The table lists the density and mean nearest-neighbour distance of 7 crystals of space group R3m that contain antimony. All values were calculated with PBE in CP2K. Whether every crystal here can be made is not shown by calculations of this kind. Some of them exist only on paper.

```
crystal      density (g/cm³)  mean nearest-neighbour distance (Å)
TiCrCoNiSb2            7.294                               2.5049
GaInSbN                5.838                               2.2208
Ga5BiSb4               5.597                               2.7069
GaInSb2                5.297                               2.7513
Al2In5Sb7              5.025                               2.8055
AlGa3Sb3As             4.873                               2.6201
Ga4SbAsP2              4.657                               2.4451
```

The density ranges from 4.657 g/cm³ for Ga4SbAsP2 to 7.294 g/cm³ for TiCrCoNiSb2. Across the table, the density does not predict the mean nearest-neighbour distance in any clear way.